LDA calculations in VASP gave the Young's modulus and elastic constant C11 listed here for 8 crystals with the fluorite structure. The mean atomic mass column is derived from the formula, not computed.

\begin{tabular}{lrrr}
\hline
crystal & mean atomic mass (u) & Young's modulus (GPa) & C11 (GPa) \\
\hline
AgSn2 & 115.1 & 13 & 94.92 \\
PtSn2 & 144.2 & 78 & 159.82 \\
PdSn2 & 114.6 & 67 & 137.86 \\
HgF2 & 79.5 & 60 & 171.47 \\
CeO2 & 57.4 & 230 & 374.67 \\
CdF2 & 50.1 & 100 & 204.71 \\
SnO2 & 50.2 & 192 & 538.75 \\
VO2 & 27.6 & 322 & 639.92 \\
\hline
\end{tabular}

The highest elastic constant C11 belongs to VO2 at 639.92 GPa, the lowest elastic constant C11 to AgSn2 at 94.92 GPa. In most cases, a crystal with a higher elastic constant C11 also has a higher Young's modulus. Not all crystals follow this. HgF2 has a higher elastic constant C11 than PtSn2 (171.47 GPa against 159.82 GPa) but a lower Young's modulus (60 GPa against 78 GPa).